The table below lists the mean nearest-neighbour distance, Young's modulus and transverse speed of sound of 10 crystals of space group P4/mmm, all calculated with PBEsol in Quantum ESPRESSO 7.5.

```
crystal	mean nearest-neighbour distance (Å)	Young's modulus (GPa)	transverse speed of sound (km/s)
SrLa	3.75	23.58	1.408
RbAgCl2	2.99	26.99	1.576
K2HCl	3.02	26.23	2.455
K2HF	2.69	36.91	2.678
PdIr	2.72	347.32	2.767
Na2ClF	2.60	47.87	2.882
Sc2SbAs	2.81	115.23	2.919
ScTiRu2	2.68	233.54	3.305
ZrHf3N4	2.24	424.37	3.705
TiNbPC	2.33	328.20	4.729
```

- TiNbPC comes out with the highest transverse speed of sound, at 4.729 km/s, while SrLa has the lowest transverse speed of sound, at 1.408 km/s.
- On the whole, the transverse speed of sound and the mean nearest-neighbour distance move in opposite directions: a higher transverse speed of sound tends to come with a smaller mean nearest-neighbour distance.
- Sc2SbAs and K2HF do not follow this. The transverse speed of sound of Sc2SbAs is higher (2.919 km/s versus 2.678 km/s), but its mean nearest-neighbour distance of 2.81 Å is larger than the 2.69 Å of K2HF.